Using Quantum ESPRESSO 7.5 with PBEsol, the density of states near the Fermi level and mean nearest-neighbour distance were calculated for 15 films with (010) faces that contain phosphorus. The table shows the results.

```
crystal       crystal structure    film  DOS within 0.2 eV of the Fermi level (states/eV per atom)  mean nearest-neighbour distance (Å)
TaNbAsP(010)               Imm2  10.2 Å                                                       0.56                                 2.51
Ta2AsP(010)                Imm2   6.8 Å                                                       0.53                                 2.50
Nb6AsP5(010)               Imm2  15.1 Å                                                       0.42                                 2.49
ZrMoP2(010)                Imm2   6.8 Å                                                       0.66                                 2.49
TaNbP2(010)                Pmm2  14.9 Å                                                       0.39                                 2.48
TiWAsP(010)                Imm2   5.0 Å                                                       0.65                                 2.41
ZrP2(010)                  Pnma   3.5 Å                                                       0.32                                 2.33
Ru2P(010)                  Pnma   5.8 Å                                                       1.13                                 2.31
Pd3P(010)                  Pnma  11.1 Å                                                       0.35                                 2.31
MoP2(010)                Cmc2_1  11.1 Å                                                       0.26                                 2.26
CoWP(010)                  Pnma   5.6 Å                                                       0.94                                 2.26
Mn2AsP(010)              Pmc2_1   5.9 Å                                                       0.83                                 2.25
MoP4(010)                  C2/c  11.1 Å                                                       0.50                                 2.24
Co2W2BP(010)             Pmn2_1  17.5 Å                                                       0.75                                 2.22
AlBPN(010)                   Cm   4.6 Å                                                       0.30                                 1.69
```

In this table, no clear link between the density of states near the Fermi level and the mean nearest-neighbour distance can be seen. Grouping the crystals helps here: the 3 that contain tungsten have a mean density of states near the Fermi level of 0.78 states/eV per atom, the rest a mean of 0.52 states/eV per atom.